For 8 point defects in crystals that contain oxygen I have computed the gap between filled and empty levels and maximum atomic spin moment with DD-RSH-CAM, using the unnamed code. The results are collected in the table below. The geometries come from an earlier relaxation with r2SCAN.

```
crystal   crystal structure                      defect  gap between filled and empty levels (eV)  max. spin moment of an atom (μB)
Bi2SeO2              I4/mmm                    6.25% Ru                                      1.19                              3.55
Y3TaO7                 Cmcm  Hf-doped, cell of 44 atoms                                      2.55                              0.41
GeO2                 rutile  Li-doped, cell of 24 atoms                                      0.00                              0.63
ScTaO4                 P2/c  Mo-doped, cell of 24 atoms                                      3.32                              0.61
TaInO4                 P2/c                     3.12% H                                      1.54                              0.15
YGaO3                P6_3cm  Zn-doped, cell of 30 atoms                                      2.13                              0.26
LaNbO4               I4_1/a  Re-doped, cell of 48 atoms                                      4.07                              1.03
Zn2GaNO2             Cmc2_1  Pb-doped, cell of 36 atoms                                      0.71                              0.23
```

Of the crystals in the table, Bi2SeO2 with 6.25% Ru has the largest maximum atomic spin moment, 3.55 μB, and TaInO4 with 3.12% H the smallest, 0.15 μB. The maximum atomic spin moment gives little indication of the gap between filled and empty levels here. The two do not appear to be related in any clear way.